Calculated work function and surface energy for films that contain ruthenium

The table below lists the work function and surface energy of 12 films that contain ruthenium, which I calculated with r2SCAN in GPAW.

| crystal | crystal structure | film | work function (eV) | surface energy (J/m²) |
|---|---|---|---|---|
| TiRuO4(100) | P-42_1m | 4.6 Å | 6.288 | 1.411 |
| TiRu2Sn(110) | Heusler | 4.4 Å | 4.435 | 2.025 |
| Al2Ru(001) | Fddd | 8.8 Å | 4.519 | 2.031 |
| TiNbRu2(110) | Heusler | 8.7 Å | 4.509 | 2.227 |
| GaRu3(100) | I4/mmm | 3.7 Å | 4.743 | 2.233 |
| NiRuGe2(010) | Pmn2_1 | 16.8 Å | 4.511 | 2.426 |
| TaRu3(111) | Cu3Au type | 8.9 Å | 4.707 | 2.436 |
| PtRu(11-20) | WC type | 9.6 Å | 4.876 | 2.450 |
| NbAlRu2(110) | P4/mmm | 6.5 Å | 4.657 | 2.458 |
| HfRu(110) | CsCl type | 9.1 Å | 4.466 | 2.518 |
| Al3Ru2(101) | I4/mmm | 6.0 Å | 3.936 | 2.640 |
| TaVRu2(110) | P4/mmm | 10.3 Å | 4.677 | 2.775 |

There is no consistent pattern linking work function to surface energy among these entries. TiRuO4(100) has the largest work function in the table, at 6.288 eV, and Al3Ru2(101) the smallest work function, at 3.936 eV.